This table gives transverse speed of sound, elastic constant C11, mean nearest-neighbour distance and shear modulus for 12 crystals that contain silicon. They were computed in MACE 0.3.16 at the MACE-MPA-0 level.

```
crystal          structure  transverse speed of sound (km/s)  C11 (GPa)  mean nearest-neighbour distance (Å)  shear modulus (GPa)
TaSiP               P4/nmm                             3.241      253.7                                2.550                   94
Hf4WSi5               R-3m                             2.202      170.0                                2.617                   46
CaSiGe                 R3m                             3.451      114.8                                2.672                   41
Y2Si3N4O3          P-42_1m                             4.691      307.7                                1.806                   93
RuSi                 P2_13                             3.767      300.4                                2.407                  116
Ni6SiGe2             P-62m                             2.778      286.6                                2.369                   64
ZnSiCl6                R-3                             1.886       33.6                                2.284                   10
CoNiSi        half-Heusler                             1.115      150.8                                2.335                    8
Ni3IrSi4                R3                             2.710      271.6                                2.373                   62
Co2PtRu2Si10           R3m                             1.782      189.9                                2.369                   19
BaSc2Si2O8           P-3c1                             2.847      100.7                                1.778                   25
ZrPdSi               P-62m                             3.218      223.9                                2.615                   78
```

Across the table, the shear modulus tends to be higher in crystals whose elastic constant C11 is higher. The tendency does not hold for Ni6SiGe2 and TaSiP. Although the elastic constant C11 of Ni6SiGe2, 286.6 GPa, is higher than that of TaSiP, 253.7 GPa, its shear modulus of 64 GPa is lower than the 94 GPa of TaSiP. At 307.7 GPa, the elastic constant C11 of Y2Si3N4O3 is the highest in the table. The lowest is that of ZnSiCl6, at 33.6 GPa.